Calculated shear modulus, elastic constant C44 and mean nearest-neighbour distance of crystals that contain nitrogen

For 14 crystals that contain nitrogen, the shear modulus, elastic constant C44 and mean nearest-neighbour distance given here were calculated with SevenNet-l3i5, using SevenNet.

| crystal | shear modulus (GPa) | C44 (GPa) | mean nearest-neighbour distance (Å) |
|---|---|---|---|
| YTi3N (Pm-3m) | 21.21 | 20.4 | 2.35 |
| ZrHf2C2N (P-3m1) | 139.46 | 144.5 | 2.29 |
| TaNbN2 (P-3m1) | 172.20 | 162.6 | 2.24 |
| Zr2HfTi2N5 (R-3m) | 124.16 | 147.4 | 2.21 |
| Nb5MoC3N3 (P3m1) | 106.91 | 102.1 | 2.20 |
| ZrHfTiN3 (I4mm) | 123.29 | 99.7 | 2.19 |
| AlInSbN (R3m) | 14.56 | 16.0 | 2.17 |
| TiN (WC type) | 153.28 | 82.0 | 2.16 |
| TaVN2 (P-6m2) | 92.79 | 68.4 | 2.13 |
| Nb2VCN2 (I4mm) | 115.69 | 68.5 | 2.11 |
| HfTi4V2N7 (R3m) | 110.58 | 128.6 | 2.11 |
| Ti6NO (P-31c) | 65.28 | 65.3 | 2.11 |
| AlGaInN3 (I4mm) | 72.93 | 75.7 | 2.03 |
| CdGeN2 (R3m) | 45.59 | 43.8 | 1.95 |

The elastic constant C44 and the shear modulus tend to rise together: a higher elastic constant C44 usually comes with a higher shear modulus. HfTi4V2N7 goes against this trend. Its elastic constant C44 is higher than that of TiN, 128.6 GPa against 82.0 GPa. Yet its shear modulus is lower, 110.58 GPa against 153.28 GPa. For the 3 crystals in the table that contain niobium, the mean shear modulus comes to 131.60 GPa. The remaining crystals have a mean of 87.56 GPa.